Below are 7 point defects in crystals that contain carbon with their change in volume per atom and maximum gap near the Fermi level, all computed with PBEsol using VASP.

<table>
<tr><th>crystal</th><th>crystal structure</th><th>defect</th><th>change in volume (%)</th><th>max. gap near the Fermi level (eV)</th></tr>
<tr><td>SiC</td><td>wurtzite</td><td>Zn-doped, cell of 36 atoms</td><td>1.13</td><td>1.95</td></tr>
<tr><td>HfC</td><td>P6_3mc</td><td>25% V</td><td>-0.40</td><td>0.39</td></tr>
<tr><td>HfSiC2</td><td>P3m1</td><td>Al-doped, cell of 32 atoms</td><td>0.75</td><td>0.84</td></tr>
<tr><td>ZrSiC2</td><td>P6_3mc</td><td>6.25% N</td><td>-0.53</td><td>0.81</td></tr>
<tr><td>AlInTeC</td><td>R3m</td><td>25% As</td><td>-3.72</td><td>0.53</td></tr>
<tr><td>Cs2LiIrC6N6</td><td>Fm-3m</td><td>K-doped, cell of 32 atoms</td><td>-0.30</td><td>5.09</td></tr>
<tr><td>Ga2CS</td><td>R3m</td><td>Ge-doped, cell of 28 atoms</td><td>-0.47</td><td>0.81</td></tr>
</table>

The change in volume per atom is largest for Zn-doped SiC (1.13 %) and smallest for AlInTeC with 25% As (-3.72 %). A larger maximum gap near the Fermi level generally goes with a larger change in volume per atom here, though not in every case. The tendency fails for ZrSiC2 with 6.25% N compared with HfC with 25% V. Its maximum gap near the Fermi level is larger (0.81 eV against 0.39 eV), but its change in volume per atom is smaller (-0.53 % against -0.40 %). Averaged over the 3 crystals that contain silicon, the change in volume per atom is 0.45 %, against -1.22 % for the rest.